Here we list lattice parameter c, mean nearest-neighbour distance and effective electron mass for 6 crystals of space group Cc. The calculations used r2SCAN+D3(BJ) and were run in the unnamed plane-wave code.

```
crystal     c (Å)  mean nearest-neighbour distance (Å)  electron mass (mₑ)
AgHgAsTe3  8.3912                               2.6746                 0.3
ZnSnAsP    7.0217                               2.4230                 0.1
AgHgAsS3   7.7478                               2.3392                 0.6
GaCdCuS3   6.7095                               2.3017                 0.1
AlGaInN3   5.2519                               1.9369                 0.2
AgHgAsO3   6.4795                               1.9193                 2.1
```

In most cases, the lattice parameter c is larger where the mean nearest-neighbour distance is larger. This is a tendency, not a rule. The trend does not hold for ZnSnAsP and AgHgAsS3. Mean nearest-neighbour distance: 2.4230 Å for ZnSnAsP, 2.3392 Å for AgHgAsS3. Lattice parameter c: 7.0217 Å for ZnSnAsP, 7.7478 Å for AgHgAsS3. So ZnSnAsP has the larger mean nearest-neighbour distance, but its lattice parameter c is smaller.